**Calculated ionisation energy, electron affinity and minimum direct gap of films with (10-10) faces**

The values in the table come from HSE06@PBE calculations in GPAW and give the ionisation energy, electron affinity and minimum direct gap of 12 films with (10-10) faces. We use crystal structures that were relaxed beforehand with PBEsol.

| crystal | crystal structure | film | ionisation energy (eV) | electron affinity (eV) | minimum direct gap (eV) |
|---|---|---|---|---|---|
| InP(10-10) | wurtzite | 7.2 Å | 5.57 | 3.735 | 1.83 |
| NaLi2H3(10-10) | P-3m1 | 13.1 Å | 4.83 | 1.035 | 4.04 |
| AlGa3In2As6(10-10) | P31m | 6.1 Å | 5.53 | 4.160 | 1.86 |
| ZnTe(10-10) | P6_422 | 6.2 Å | 5.11 | 3.560 | 2.01 |
| AgCl(10-10) | wurtzite | 14.6 Å | 7.48 | 4.718 | 2.77 |
| Ga4BN5(10-10) | – | 14 Å, B at the surface | 6.71 | 3.516 | 3.19 |
| Sr2MgH5Cl(10-10) | – | 9 Å, Cl at the surface | 4.68 | 1.353 | 3.32 |
| GaInO3(10-10) | P6_3/mmc | 8.6 Å | 7.38 | 4.694 | 2.81 |
| SiC(10-10) | wurtzite | 10.7 Å, H-capped | 5.55 | 1.829 | 4.05 |
| CsRbCl2(10-10) | P-3m1 | 16.0 Å | 7.29 | 1.466 | 5.89 |
| Mg4CdO5(10-10) | – | 14 Å, Cd at the surface | 6.64 | 3.750 | 2.99 |
| ZnSe(10-10) | – | 14 Å, Se at the surface | 6.31 | 3.651 | 2.66 |

The electron affinity ranges from 1.035 eV for NaLi2H3(10-10) to 4.718 eV for AgCl(10-10). In most cases, a crystal with a larger electron affinity has a smaller minimum direct gap. An exception is AgCl(10-10): its electron affinity of 4.718 eV is larger than that of InP(10-10) (3.735 eV), while its minimum direct gap of 2.77 eV is larger than that of InP(10-10) (1.83 eV). The 3 crystals that contain indium have a mean electron affinity of 4.196 eV, the others a mean of 2.764 eV.